## Table of Fermi velocity and density of states near the Fermi level for crystals of space group P4mm

Using SIESTA with AM05, we computed Fermi velocity and density of states near the Fermi level for 6 crystals of space group P4mm. The values follow. The column of mean atomic mass needs no calculation, since the formula fixes it.

| crystal | mean Fermi velocity (×10⁵ m/s) | DOS within 0.2 eV of the Fermi level (states/eV per atom) | mean atomic mass (u) |
|---|---|---|---|
| Ti2CoCu | 1.924 | 1.097 | 54.6 |
| Ti2CuRu | 2.734 | 0.921 | 65.1 |
| NbAlNiRu | 3.300 | 0.869 | 69.9 |
| TaAlNiRu | 3.427 | 0.832 | 91.9 |
| Ti2AlCu | 2.565 | 0.772 | 46.6 |
| TiAlNiRu | 3.669 | 0.375 | 58.7 |

Broadly, a crystal with a higher density of states near the Fermi level has a lower Fermi velocity. One case against the tendency is NbAlNiRu versus Ti2AlCu: density of states near the Fermi level 0.869 states/eV per atom against 0.772 states/eV per atom, but Fermi velocity 3.300 ×10⁵ m/s against 2.565 ×10⁵ m/s, so the Fermi velocity of NbAlNiRu is higher.